The table below lists the isotopically pure lattice thermal conductivity at 300 K, minimum optical phonon frequency and band gap of 6 crystals of three elements, all calculated with r2SCAN in the unnamed code.

```
crystal            lattice thermal conductivity at 300 K, single isotopes (W/(m K))  min. optical phonon at Γ (cm⁻¹)  band gap (eV)
Ga3AlN4 (R3m)                                                                 144.2                            107.8          2.615
Zn3CdSe4 (Pmm2)                                                                 8.1                             46.8          1.536
Al2Ga3Sb5 (Imm2)                                                               37.5                             51.4          0.964
Ga3In2As5 (I-4m2)                                                              18.1                             48.3          0.405
ZnHg3Te4 (P-43m)                                                                1.0                             16.6          0.000
In5SbAs4 (Imm2)                                                                13.4                             40.7          0.000
```

Crystals with a higher minimum optical phonon frequency mostly have a larger band gap as well, although this is a tendency rather than a strict rule. The tendency does not hold for Al2Ga3Sb5 and Zn3CdSe4. The minimum optical phonon frequency of Al2Ga3Sb5 is higher, 51.4 cm⁻¹ against 46.8 cm⁻¹, but its band gap, 0.964 eV, is smaller than that of Zn3CdSe4, 1.536 eV.